## Point defects in crystals that contain tin: change in volume per atom and distance to the site's neighbours

Listed below are the change in volume per atom and distance to the site's neighbours of 9 point defects in crystals that contain tin, as calculated in the chgnet package with CHGNet 0.3.0.

| crystal | crystal structure | defect | change in volume (%) | mean distance to neighbours (Å) |
|---|---|---|---|---|
| Ti2Sn | P6_3/mmc | 25% In | -0.215 | 2.9596 |
| Sn2Pb3Se4S | Cm | 11.1% In | -0.735 | 2.9010 |
| Cu3Sn | P6_3/mmc | 16.7% Co | -2.145 | 2.7165 |
| ZnAg2SnS4 | Pmn2_1 | Sb-doped, cell of 32 atoms | 1.748 | 2.7124 |
| Ge3Sn | P3m1 | 11.1% Ga | -1.155 | 2.5226 |
| Cu2ZnSnS4 | I-4 | Ni-doped, cell of 40 atoms | -2.376 | 2.2202 |
| Sn3N4 | P6_3/m | 12.5% C | 1.670 | 2.1060 |
| SnC | wurtzite | Ga-doped, −0.75% biaxial strain in the (0001) plane, cell of 36 atoms | -0.795 | 2.1039 |
| ZnAl6SnN8 | Pm | O-doped, cell of 32 atoms | 0.428 | 2.0373 |

Within this table, the change in volume per atom and the distance to the site's neighbours show no clear relation to each other.